Films with (110) faces: surface energy and mean nearest-neighbour distance

The numbers in this table are calculated, not measured: surface energy and mean nearest-neighbour distance for 8 films with (110) faces, from PET-OMat-S runs in UPET.

```
crystal        crystal structure    film  surface energy (J/m²)  mean nearest-neighbour distance (Å)
NaC(110)                I4_1/acd   9.6 Å                  0.432                                 1.90
SrZn2N2(110)                P2/m   5.1 Å                  0.114                                 2.06
Co(110)                      fcc   5.0 Å                  2.474                                 2.39
Al2RhIr(110)              P4/mmm   6.3 Å                  1.830                                 2.57
AlGeAsSe(110)             P4/mmm   8.2 Å                  0.283                                 2.64
Pb2SeS(110)                 P2/m  11.0 Å                  0.356                                 2.82
Au(110)                      bcc   4.6 Å                  0.773                                 2.86
Ca(110)                      fcc  11.7 Å                  0.466                                 3.84
```

Knowing the mean nearest-neighbour distance here doesn't tell you much about the surface energy. Of all crystals in the table, Ca(110) has the largest mean nearest-neighbour distance (3.84 Å) and NaC(110) the smallest mean nearest-neighbour distance (1.90 Å).